The table below lists the maximum zone-centre phonon frequency without LO shift and mean nearest-neighbour distance of 15 crystals that contain platinum, as calculated with EAM in LAMMPS. The column of mean atomic mass is given for reference and follows from the formula alone.

```
crystal      structure  max. phonon at Γ, no LO shift (cm⁻¹)  mean nearest-neighbour distance (Å)  mean atomic mass (u)
AgAu2Pt3          Amm2                                 175.4                                2.777                   181
PdPt4             C2/m                                 183.1                                2.755                   177
Co4PdPt5          P4/m                                 229.7                                2.549                   132
FePd6Pt           Cmcm                                 224.1                                2.693                   111
Ni2Pt            P-3m1                                 281.2                                2.502                   104
Co2NiPt           Amm2                                 298.5                                2.516                    93
FeNi2Pt           Imma                                 281.4                                2.539                    92
AlCu2Pt          I-4m2                                 304.2                                2.633                    87
CoCu5AgPt         Pmm2                                 263.1                                2.543                    85
FeCo3Ni3Pt        P4mm                                 306.0                                2.493                    75
Fe2Co2Ni3Pt       Pmm2                                 299.9                                2.505                    75
Fe4Ni3Pt        P4/mmm                                 294.6                                2.511                    74
Fe9CoPdPt           Pm                                 315.1                                2.460                    72
Al2Cu4Pt           R3m                                 289.2                                2.602                    72
Fe4CoNi4Pt          Pm                                 298.0                                2.497                    71
```

The maximum zone-centre phonon frequencies without LO shift range from 175.4 cm⁻¹ for AgAu2Pt3 to 315.1 cm⁻¹ for Fe9CoPdPt. In general, the maximum zone-centre phonon frequency without LO shift is lower where the mean nearest-neighbour distance is larger. A counterexample is AlCu2Pt, whose mean nearest-neighbour distance (2.633 Å) is larger than that of Ni2Pt (2.502 Å) but whose maximum zone-centre phonon frequency without LO shift (304.2 cm⁻¹) is higher than the value for Ni2Pt (281.2 cm⁻¹). For the subset of 7 crystals that contain nickel, the average maximum zone-centre phonon frequency without LO shift amounts to 294.2 cm⁻¹, whereas the other crystals average 248.0 cm⁻¹.